Mercury-doped crystals: substitution energy, change in volume per atom and distance to the site's neighbours

I ran PBEsol calculations in VASP for 12 mercury-doped crystals, and the table collects their substitution energy, change in volume per atom and distance to the site's neighbours.

| crystal | crystal structure | defect | substitution energy (eV) | change in volume (%) | mean distance to neighbours (Å) |
|---|---|---|---|---|---|
| BN | zinc blende | Hg-doped, cell of 54 atoms | 14.41 | 5.59 | 1.9634 |
| AlCuSi2O6 | C2/c | Hg-doped, cell of 40 atoms | 7.39 | −5.59 | 2.2960 |
| Al2Ga3InN6 | P3m1 | Hg-doped, cell of 36 atoms | 6.08 | 2.34 | 2.2615 |
| Al2GaInN4 | Pm | Hg-doped, cell of 32 atoms | 4.54 | 2.44 | 2.2644 |
| Ti4C3 | R-3m | Hg-doped, cell of 28 atoms | 3.52 | 1.64 | 2.3838 |
| Na3BiO4 | P2/c | Hg-doped, cell of 32 atoms | 2.60 | 2.20 | 2.4347 |
| GaAlP2 | P3m1 | Hg-doped, cell of 36 atoms | 2.30 | 0.89 | 2.4923 |
| AlCuGeSe4 | I-4 | Hg-doped, cell of 35 atoms | 2.16 | 0.63 | 2.6268 |
| Al2AsP | R3m | Hg-doped, +4.5% biaxial strain in the (0001) plane, cell of 28 atoms | 1.74 | −0.06 | 2.6095 |
| Ga2CdGeN4 | I-4 | Hg-doped, +1.5% biaxial strain in the (001) plane, cell of 32 atoms | 1.22 | 0.29 | 2.2433 |
| Al2CdSe4 | I4_1/amd | Hg-doped, cell of 28 atoms | 0.71 | 0.20 | 2.6131 |
| Ga2Au | antifluorite | Hg-doped, cell of 24 atoms | 0.64 | 1.84 | 2.7611 |

Crystals with a larger distance to the site's neighbours mostly have a lower substitution energy, though not in every case. One exception is Hg-doped Ti4C3: its distance to the site's neighbours is larger than that of Hg-doped Ga2CdGeN4 (2.3838 Å against 2.2433 Å), yet its substitution energy is higher (3.52 eV against 1.22 eV). Of the entries, 4 contain nitrogen. Their mean substitution energy is 6.56 eV, while the other crystals come to 2.63 eV. The defect energies assume neutral defects and atoms taken from or given to the pure elements.